The following table gives calculated values of change in volume per atom and distance to the site's neighbours for 11 point defects in crystals that contain tellurium. All calculations used PBEsol and were run in the unnamed code.

```
crystal      crystal structure                      defect  change in volume (%)  mean distance to neighbours (Å)
MgCu2GeTe4               I-42m                    12.5% As                  −3.2                            2.420
Cu2GeTeS2                 Imm2   N-doped, cell of 30 atoms                  −3.1                            1.909
AgInTe2                  I-42d  Zn-doped, cell of 32 atoms                  −1.9                            2.639
Zr5Te4                    I4/m  Cl-doped, cell of 27 atoms                  −1.5                            2.775
Ga2TeS2                 I4_1md  Sb-doped, cell of 40 atoms                  −0.2                            2.623
Mg4CdTe4Se                R-3m  Sb-doped, cell of 30 atoms                  −0.1                            2.953
ZnCdTe2                   P3m1  Hg-doped, cell of 48 atoms                   0.1                            2.789
Zn2TeSe                   P3m1  Br-doped, cell of 36 atoms                   0.6                            2.700
ZnCuAgSnTe4                I-4  Bi-doped, cell of 32 atoms                   0.7                            2.970
Cu2HgSiTe4               I-42m  Zn-doped, cell of 32 atoms                   1.5                            2.643
Mg2CdHgTe4                P3m1  Bi-doped, cell of 32 atoms                   2.0                            3.065
```

In general, the larger the distance to the site's neighbours, the larger the change in volume per atom, although the trend is not strict. Compare Sb-doped Mg4CdTe4Se and Zn-doped Cu2HgSiTe4: the distance to the site's neighbours is 2.953 Å for Sb-doped Mg4CdTe4Se and 2.643 Å for Zn-doped Cu2HgSiTe4, so Sb-doped Mg4CdTe4Se has the larger distance to the site's neighbours. Its change in volume per atom, however, is smaller: −0.1 % against 1.5 %. For the 3 entries that contain cadmium, the change in volume per atom averages 0.7 %. For all other entries it averages −0.9 %. Compare Zn-doped AgInTe2 and Zn-doped Cu2HgSiTe4. Their distances to the site's neighbours are close (2.639 Å and 2.643 Å), while their changes in volume per atom are not (−1.9 % and 1.5 %). The change in volume per atom ranges from −3.2 % for MgCu2GeTe4 with 12.5% As to 2.0 % for Bi-doped Mg2CdHgTe4.